For 9 crystals of the Cu3Au type the mean nearest-neighbour distance, Debye temperature, shear modulus and bulk modulus were computed with PET-OMat-S, using UPET 0.3.1, and the results are listed below.

| crystal | mean nearest-neighbour distance (Å) | elastic Debye temperature (K) | shear modulus (GPa) | bulk modulus (GPa) |
|---|---|---|---|---|
| FeRu3 | 2.64 | 526.33 | 162.24 | 218.60 |
| MnNi3 | 2.51 | 482.35 | 90.45 | 177.98 |
| Co3Ir | 2.56 | 406.16 | 103.71 | 113.32 |
| ZrIr3 | 2.81 | 390.54 | 154.39 | 260.86 |
| ZrRu3 | 2.80 | 368.17 | 79.75 | 210.61 |
| AgRh3 | 2.76 | 348.78 | 76.89 | 192.31 |
| Sc3Zn | 3.12 | 335.45 | 30.70 | 55.70 |
| Pd3Ir | 2.77 | 306.24 | 72.45 | 191.26 |
| ScPt3 | 2.83 | 296.37 | 82.05 | 195.39 |

The Debye temperature and the mean nearest-neighbour distance broadly run in opposite directions here. A higher Debye temperature usually means a smaller mean nearest-neighbour distance, though not in every case. ZrIr3 and AgRh3 are a case where the trend breaks. Although ZrIr3 has the higher Debye temperature, at 390.54 K versus 348.78 K, its mean nearest-neighbour distance is larger, at 2.81 Å versus 2.76 Å. Looking at the mean nearest-neighbour distance, the range runs from 2.51 Å for MnNi3 up to 3.12 Å for Sc3Zn.